### Calculated density, elastic constant C13 and volume per atom for crystals of space group I4_1/amd

For 12 crystals of space group I4_1/amd we calculated the density, elastic constant C13 and volume per atom with PBEsol, using the unnamed code, and the results are collected in the following table.

| crystal | density (g/cm³) | C13 (GPa) | volume per atom (Å³) |
|---|---|---|---|
| Sc2N | 3.704 | 77 | 15.5 |
| ZrTiC2 | 5.949 | 116 | 11.4 |
| TaBO4 | 8.016 | 188 | 8.8 |
| MoB | 8.726 | 197 | 10.2 |
| TaGaO4 | 7.905 | 157 | 11.0 |
| TiNbC2 | 6.528 | 116 | 10.5 |
| CaHfN2 | 8.106 | 84 | 12.6 |
| TiB | 4.701 | 95 | 10.4 |
| TaAlO4 | 7.118 | 163 | 10.6 |
| MoB2 | 7.589 | 236 | 8.6 |
| WB | 15.756 | 242 | 10.3 |
| MnB | 6.818 | 170 | 8.0 |

Crystals with a higher elastic constant C13 mostly have a smaller volume per atom. The tendency does not hold everywhere. Compare WB and MnB: the elastic constant C13 is 242 GPa for WB and 170 GPa for MnB, while the volume per atom is 10.3 Å³ for WB and 8.0 Å³ for MnB, so the volume per atom of WB is larger. The tendency does not hold for TaGaO4 and TiB either. The elastic constant C13 is higher for TaGaO4 (157 GPa) than for TiB (95 GPa), but the volume per atom of TaGaO4 is larger, 11.0 Å³ as opposed to 10.4 Å³. If we split the table, the 6 crystals that contain boron come to a mean elastic constant C13 of 188 GPa, compared with 119 GPa for the others. The series TaBO4 188 GPa, TaAlO4 163 GPa, TaGaO4 157 GPa swaps one element for the next one down its group, and each step lowers the elastic constant C13.